**Calculated elastic constant C12, Debye temperature and shear modulus of crystals of three elements**

This table holds 16 crystals of three elements. For each one it gives the elastic constant C12, Debye temperature and shear modulus, as calculated with PET-MAD-S 1.6 in UPET.

| crystal | structure | C12 (GPa) | elastic Debye temperature (K) | shear modulus (GPa) |
|---|---|---|---|---|
| Sc3AlN4 | I4/mmm | 101.8 | 943 | 169.96 |
| B2PN | R3m | 133.4 | 1145 | 163.53 |
| Zr5C2N3 | R-3m | 109.4 | 666 | 152.82 |
| ZrTa4C5 | R-3m | 136.9 | 502 | 148.46 |
| Ti3Zn2W | P4/mmm | 124.5 | 316 | 45.28 |
| Lu4Bi3P | Pm-3m | 16.5 | 211 | 38.40 |
| ScAuGe | half-Heusler | 85.4 | 258 | 38.24 |
| Al3In4P7 | R3m | 47.6 | 357 | 36.34 |
| LuAlIn2 | P4/mmm | 47.7 | 246 | 35.36 |
| Sc6VTe2 | P-62m | 48.4 | 312 | 33.36 |
| ScGaP2 | R-3m | 72.9 | 329 | 26.81 |
| Sc2CS | R3m | 60.6 | 326 | 19.21 |
| ZnCdTe2 | P-4m2 | 20.4 | 190 | 18.53 |
| MgCuSe2 | P-6m2 | 67.1 | 213 | 14.53 |
| CsZnBi | P4/nmm | 8.3 | 124 | 9.62 |
| YCuS2 | I-42d | 62.9 | 170 | 7.97 |

ZrTa4C5 has the highest elastic constant C12 in the table, 136.9 GPa. CsZnBi has the lowest, 8.3 GPa. The elastic constant C12 and the Debye temperature tend to rise together. A higher elastic constant C12 usually comes with a higher Debye temperature. Among the departures from this tendency is ScAuGe. Its elastic constant C12 of 85.4 GPa exceeds the 47.6 GPa of Al3In4P7, whereas its Debye temperature (258 K) is lower than the 357 K found for Al3In4P7. Group the crystals that contain nitrogen. There are 3 of them, with a mean elastic constant C12 of 114.9 GPa. The others average 61.5 GPa.